This entry collects transverse speed of sound, volume per atom, Poisson's ratio and elastic constant C44 for 7 crystals that contain sulfur. None of the values is measured: I calculated all of them in UPET with PET-MAD-S 1.6.

\begin{tabular}{lrrrr}
\hline
crystal & transverse speed of sound (km/s) & volume per atom (Å³) & Poisson's ratio & C44 (GPa) \\
\hline
Ta2CS (P6\_3/mmc) & 2.87 & 13.659 & 0.28 & 118.4 \\
Nb4CS3 (P3m1) & 3.66 & 14.798 & 0.29 & 116.7 \\
NbRe3Te4S4 (R3m) & 1.79 & 22.146 & 0.32 & 20.4 \\
GaInS3 (R32) & 2.39 & 20.168 & 0.36 & 18.5 \\
GaAg2BS4 (I-4) & 1.98 & 18.826 & 0.38 & 14.4 \\
Cd5TeS4 (R3m) & 1.75 & 27.092 & 0.37 & 13.5 \\
YCuS2 (I-42d) & 1.43 & 23.065 & 0.44 & 10.3 \\
\hline
\end{tabular}

I see a general tendency for the transverse speed of sound to be lower in crystals whose volume per atom is larger. Nb4CS3 has a larger volume per atom than Ta2CS (14.798 Å³ against 13.659 Å³), yet its transverse speed of sound is higher: 3.66 km/s against 2.87 km/s. I find the highest transverse speed of sound for Nb4CS3 and the lowest for YCuS2, at 3.66 km/s and 1.43 km/s respectively.